# Table of distance to the site's neighbours, density of states near the Fermi level and change in volume per atom for point defects in crystals that contain nitrogen

For 11 point defects in crystals that contain nitrogen I ran PBEsol calculations in VASP 6.6.1 to get the distance to the site's neighbours, density of states near the Fermi level and change in volume per atom. The values are in the table.

| crystal | crystal structure | defect | mean distance to neighbours (Å) | DOS within 0.4 eV of the Fermi level (states/eV per atom) | change in volume (%) |
|---|---|---|---|---|---|
| La3InN | P4/mmm | 25% Bi, −1.2% biaxial strain in the (001) plane | 3.56 | 0.561 | -0.125 |
| TaVWN3 | P-6 | 25% Nb | 2.13 | 0.558 | -0.059 |
| Zr3Hf3Al2N2 | Amm2 | 16.7% Ga | 2.85 | 0.539 | -0.350 |
| TaNbCN | P3m1 | 11.1% O | 2.27 | 0.469 | 0.057 |
| HfTi2N3 | I4/mmm | 10% Zr | 2.23 | 0.370 | 1.575 |
| TiMoN2 | P-6m2 | 11.1% Sb | 2.27 | 0.348 | 1.681 |
| Nb3MoN4 | P-6m2 | 6.25% C | 2.18 | 0.337 | 0.197 |
| ZrHf5N6 | C2/m | 16.7% O | 2.32 | 0.326 | 0.208 |
| GaInAsN | P3m1 | Ge-doped, +2.4% biaxial strain in the (0001) plane, cell of 36 atoms | 2.54 | 0.270 | 1.633 |
| NbN | WC type | 25% S | 2.35 | 0.265 | 10.976 |
| TaNb4N5 | Amm2 | 10% Cl | 2.35 | 0.235 | 4.388 |

Where the change in volume per atom is larger, the density of states near the Fermi level is usually lower. The rule is not strict. I note HfTi2N3 with 10% Zr as an exception. Against Nb3MoN4 with 6.25% C, it has the larger change in volume per atom (1.575 % against 0.197 %), while its density of states near the Fermi level is higher (0.370 states/eV per atom against 0.337 states/eV per atom). Taking only the 4 crystals that contain niobium, I get a mean change in volume per atom of 3.905 %. The others give 0.652 %. The change in volume per atom runs from -0.350 % for Zr3Hf3Al2N2 with 16.7% Ga up to 10.976 % for NbN with 25% S.